### Volume per atom, bulk modulus and shear modulus of crystals of two elements

To get a feel for how such data can be read, we start from a table of 8 crystals of two elements. Their volume per atom, bulk modulus and shear modulus were calculated with rVV10 in the unnamed plane-wave code.

<table>
<tr><th>crystal</th><th>volume per atom (Å³)</th><th>bulk modulus (GPa)</th><th>shear modulus (GPa)</th></tr>
<tr><td>BN (R3m)</td><td>9.083</td><td>136</td><td>93.5</td></tr>
<tr><td>SnO (rock salt)</td><td>17.037</td><td>95</td><td>27.6</td></tr>
<tr><td>PdSe2 (Pbca)</td><td>21.194</td><td>82</td><td>16.1</td></tr>
<tr><td>GeS (rock salt)</td><td>20.888</td><td>62</td><td>45.8</td></tr>
<tr><td>AuO2 (Cmcm)</td><td>13.723</td><td>49</td><td>26.5</td></tr>
<tr><td>PbTe (rock salt)</td><td>35.886</td><td>40</td><td>24.1</td></tr>
<tr><td>Sn2Te (P2_1/m)</td><td>37.888</td><td>29</td><td>13.1</td></tr>
<tr><td>CuI2 (P4_2/nmc)</td><td>32.656</td><td>23</td><td>7.0</td></tr>
</table>

If we sort the table by volume per atom, Sn2Te comes out on top with 37.888 Å³, and BN sits at the bottom with 9.083 Å³. As a rule of thumb for this table, a higher shear modulus mostly comes with a smaller volume per atom, even if not every pair of crystals follows it. Not every pair follows the trend, however. GeS has a higher shear modulus than AuO2, with 45.8 GPa compared with 26.5 GPa, but its volume per atom of 20.888 Å³ is larger than the 13.723 Å³ of AuO2.